**Volume per atom, formation energy and density of states near the Fermi level of crystals of two elements**

We ran LDA calculations in CP2K 2026.2 for 13 crystals of two elements. The table shows the resulting volume per atom, formation energy and density of states near the Fermi level.

```
crystal  structure  volume per atom (Å³)  formation energy (eV/atom)  DOS within 0.2 eV of the Fermi level (states/eV per atom)
LaN2      fluorite                15.823                        0.15                                                       1.33
GaSb        P4/mmm                22.892                        0.16                                                       0.46
Pb2C          Imma                22.683                        0.77                                                       0.41
CuSe          Pmmn                17.443                       -0.06                                                       0.45
V3S2           R32                13.579                       -0.72                                                       1.12
ScB2        P6/mmm                 9.567                       -0.93                                                       0.30
MoB       I4_1/amd                 9.995                       -0.57                                                       0.32
CoSi      P6_3/mmc                14.059                        0.10                                                       0.81
Al5Mo3      P4/mmm                14.499                       -0.14                                                       0.66
CaSi2     I4_1/amd                19.553                       -0.42                                                       0.25
CuSe        P4/nmm                17.910                       -0.08                                                       0.65
MoSb       WC type                19.094                        0.29                                                       0.48
CuSn4         Ccce                22.747                        0.08                                                       0.40
```

In most cases, the crystal with the higher formation energy also has the larger volume per atom. CoSi is an exception. Its formation energy is higher than that of CaSi2 (0.10 eV/atom against -0.42 eV/atom), but its volume per atom is smaller (14.059 Å³ against 19.553 Å³). In formation energy, ScB2 sits at the bottom with -0.93 eV/atom. Pb2C sits at the top with 0.77 eV/atom.